# Elastic constant C13, elastic constant C11, minimum direct gap and bulk modulus of crystals that contain silver

For 13 crystals that contain silver the calculated elastic constant C13, elastic constant C11, minimum direct gap and bulk modulus are given below. The calculations used PBEsol and were run in VASP 6.6.1. Whether all of these crystals can be made is not something these calculations can tell. Some exist only on paper.

| crystal | C13 (GPa) | C11 (GPa) | minimum direct gap (eV) | bulk modulus (GPa) |
|---|---|---|---|---|
| Ga2CuAgO4 (P-6m2) | 94.15 | 244.98 | 1.1 | 161.3 |
| GaInAg2O4 (P-3m1) | 89.24 | 186.54 | 1.2 | 135.4 |
| AgPO3 (R-3) | 62.51 | 347.94 | 1.2 | 144.9 |
| Ag2PbS2 (P-3m1) | 55.52 | 99.76 | 0.2 | 70.8 |
| AgTcO4 (I4_1/a) | 49.39 | 70.73 | 1.5 | 51.3 |
| LiAg2PS4 (I-42m) | 47.54 | 62.84 | 1.8 | 51.2 |
| AgReO4 (I4_1/a) | 45.51 | 67.04 | 1.9 | 48.6 |
| Ag3BrCl2 (I4/mmm) | 44.08 | 64.75 | 2.2 | 54.9 |
| AlAgS2 (R-3m) | 42.46 | 114.54 | 2.2 | 77.8 |
| Ag3IBr2 (I4/mmm) | 37.10 | 63.58 | 2.4 | 50.0 |
| AgNO3 (R3m) | 20.77 | 83.72 | 2.0 | 43.1 |
| NbAg3Te3Se (R3m) | 18.53 | 39.25 | 1.5 | 24.7 |
| Cs2YAgCl6 (P4/mmm) | 10.41 | 65.69 | 2.4 | 22.0 |

On the whole, the minimum direct gap falls as the elastic constant C13 rises: where the elastic constant C13 is higher, the minimum direct gap is mostly smaller. Compare Ag3BrCl2 and NbAg3Te3Se: elastic constant C13 44.08 GPa and 18.53 GPa, minimum direct gap 2.2 eV and 1.5 eV. Here the crystal with the higher elastic constant C13 has the larger minimum direct gap, against the trend.